Calculated maximum atomic spin moment and mean nearest-neighbour distance of crystals of space group P4/mmm

Calculated values (WC, SIESTA 5.4.2) of the maximum atomic spin moment and mean nearest-neighbour distance are tabulated for 9 crystals of space group P4/mmm. Values of mean atomic mass follow directly from the chemical formula.

| crystal | max. spin moment of an atom (μB) | mean atomic mass (u) | mean nearest-neighbour distance (Å) |
|---|---|---|---|
| Sr2MnCoO5 | 2.89 | 41.0 | 2.0393 |
| Sr2CoNiO5 | 2.20 | 41.4 | 2.0121 |
| Sr2TaFeO6 | 3.32 | 50.8 | 2.0951 |
| Ba2CoNiO5 | 2.39 | 52.5 | 2.0705 |
| Fe3Co2Ni | 2.79 | 57.3 | 2.4295 |
| NiCu | 0.57 | 61.1 | 2.4671 |
| CoPd | 1.89 | 82.7 | 2.6170 |
| CoAg | 1.81 | 83.4 | 2.6438 |
| CoPt | 1.83 | 127.0 | 2.6303 |

Crystals with a larger maximum atomic spin moment mostly have a lower mean atomic mass. Fe3Co2Ni and Sr2CoNiO5 run against this. Fe3Co2Ni has the larger maximum atomic spin moment (2.79 μB against 2.20 μB), but its mean atomic mass, 57.3 u, is higher than the 41.4 u of Sr2CoNiO5. The maximum atomic spin moment ranges from 0.57 μB for NiCu to 3.32 μB for Sr2TaFeO6.

These results do not establish that every crystal listed can be made. Some have been described only on paper.